Mean nearest-neighbour distance, minimum optical phonon frequency and maximum zone-centre phonon frequency without LO shift across crystals that contain iron

What follows is a table of 11 crystals that contain iron. The mean nearest-neighbour distance, minimum optical phonon frequency and maximum zone-centre phonon frequency without LO shift in it were calculated at the PBE level with CP2K.

| crystal | structure | mean nearest-neighbour distance (Å) | min. optical phonon at Γ (cm⁻¹) | max. phonon at Γ, no LO shift (cm⁻¹) |
|---|---|---|---|---|
| TaFeSb | half-Heusler | 2.58 | 175 | 266 |
| Fe2SeS | P-6m2 | 2.35 | 112 | 314 |
| Al2Fe | I4/mmm | 2.49 | 267 | 455 |
| FeSn2 | P4/mmm | 2.80 | 59 | 168 |
| VAlFe2 | Heusler | 2.47 | 236 | 377 |
| NbFeSb | half-Heusler | 2.59 | 199 | 257 |
| FeCoN2 | P-4m2 | 1.83 | 143 | 655 |
| FePd | NiAs type | 2.69 | 61 | 228 |
| FeS2 | Pa-3 | 2.22 | 213 | 427 |
| FeTe2 | Pnnm | 2.59 | 118 | 267 |
| FeAg | P4/mmm | 2.73 | 136 | 214 |

In this set, FeSn2 has the largest mean nearest-neighbour distance, 2.80 Å, and FeCoN2 the smallest, 1.83 Å. On the whole, maximum zone-centre phonon frequency without LO shift and mean nearest-neighbour distance move in opposite directions here. Where the maximum zone-centre phonon frequency without LO shift is higher, the mean nearest-neighbour distance is usually smaller. Compare Al2Fe with Fe2SeS. Although Al2Fe has the higher maximum zone-centre phonon frequency without LO shift, 455 cm⁻¹ against 314 cm⁻¹, its mean nearest-neighbour distance of 2.49 Å is larger than that of Fe2SeS, 2.35 Å.